Calculations with PET-OMat-S in UPET were carried out for 11 crystals that contain oxygen, and the resulting volumes per atom are tabulated below. The mean atomic mass is not a result of the calculations but follows directly from the chemical formula. These calculations say nothing about whether each crystal can be made. Some of the crystals considered exist only on paper.

\begin{tabular}{lrrr}
\hline
crystal & structure & volume per atom (Å³) & mean atomic mass (u) \\
\hline
CdO & zinc blende & 17.1 & 64 \\
Ta3VN4O4 & Cm & 13.2 & 59 \\
WSn3O8 & Immm & 12.6 & 56 \\
Sr2CoReO6 & I4/m & 12.7 & 52 \\
AlIn3O6 & R3 & 12.0 & 47 \\
Li2NiW2O8 & P-1 & 10.8 & 44 \\
Li2NbBiO6 & R3 & 11.6 & 41 \\
NbVZnCdO7 & P1 & 14.8 & 39 \\
CrGa2O4 & spinel & 11.3 & 36 \\
LiGaO2 & I4\_1/amd & 9.0 & 27 \\
LiMnC2O6 & R32 & 10.3 & 18 \\
\hline
\end{tabular}

Crystals with a larger volume per atom are generally found to have a higher mean atomic mass as well, although the trend is not followed in every case. Exceptions do occur. For NbVZnCdO7, a volume per atom of 14.8 Å³ is found together with a mean atomic mass of 39 u, and for WSn3O8, a volume per atom of 12.6 Å³ together with a mean atomic mass of 56 u. Thus NbVZnCdO7 has the larger volume per atom, but its mean atomic mass is lower. The largest volume per atom in the table is found for CdO, at 17.1 Å³, and the smallest volume per atom for LiGaO2, at 9.0 Å³. Averaged over the 4 crystals that contain lithium, the volume per atom comes to 10.4 Å³, against 13.4 Å³ for the crystals that do not.